# Computed net spin moment per atom and formation energy for a set of crystals of space group Cmmm

The table lists 10 crystals of space group Cmmm with their net spin moment per atom and formation energy, calculated with PBE+U in VASP. Values of mean atomic mass follow directly from the chemical formula.

```
crystal      net moment per atom (μB)  mean atomic mass (u)  formation energy (eV/atom)
Ni5CuF12                        0.056                    32                      -2.249
Rb4MnPd3F12                     0.246                    47                      -2.351
SrV2AgO6                        0.100                    39                      -2.249
RbFe2F7                         0.000                    33                      -2.723
Sr2Y2Ni4O11                     0.211                    40                      -2.212
NaFe2F7                         0.000                    27                      -2.679
Ba5EuSi2Ge6                     0.503                    95                      -0.529
KFe2F7                          0.000                    28                      -2.735
La4MnAgO8                       0.000                    60                      -2.961
Rb4MnCo3F12                     0.100                    40                      -2.720
```

Split by whether they contain iron, the crystals give mean net spin moments per atom of 0.000 μB (3 crystals) and 0.174 μB (the rest). Crystals with a higher formation energy mostly have a larger net spin moment per atom as well. Ni5CuF12 and Rb4MnPd3F12 run against this. Ni5CuF12 has the higher formation energy (-2.249 eV/atom against -2.351 eV/atom), but its net spin moment per atom, 0.056 μB, is smaller than the 0.246 μB of Rb4MnPd3F12.